For 11 elemental crystals, the density of states near the Fermi level, Fermi velocity and mean nearest-neighbour distance were calculated with RPBE using GPAW, and the results are given below.

```
crystal,DOS within 0.2 eV of the Fermi level (states/eV per atom),mean Fermi velocity (×10⁵ m/s),mean nearest-neighbour distance (Å)
Cd (hcp),0.3,11.81,3.0750
Cu (fcc),0.3,10.79,2.6059
Si (I4_1/amd),0.4,12.43,2.5037
Al (fcc),0.4,14.95,2.8754
Mg (hcp),0.4,9.32,3.2035
Mo (bcc),0.6,7.58,2.7478
Ru (hcp),0.9,6.16,2.6717
Ir (fcc),1.0,7.61,2.7447
Ta (P6/mmm),1.1,4.33,2.7497
Nb (hcp),1.4,4.60,2.8829
Ti (fcc),1.8,3.26,2.9316
```

The Fermi velocity of Al, 14.95 ×10⁵ m/s, is the highest value in the table, and that of Ti, 3.26 ×10⁵ m/s, is the lowest. As a tendency, the density of states near the Fermi level decreases as the Fermi velocity increases, so crystals with a higher Fermi velocity mostly show a lower density of states near the Fermi level. The tendency does not hold for Al and Cu. Although the Fermi velocity of Al is higher (14.95 ×10⁵ m/s against 10.79 ×10⁵ m/s), its density of states near the Fermi level is higher (0.4 states/eV per atom against 0.3 states/eV per atom).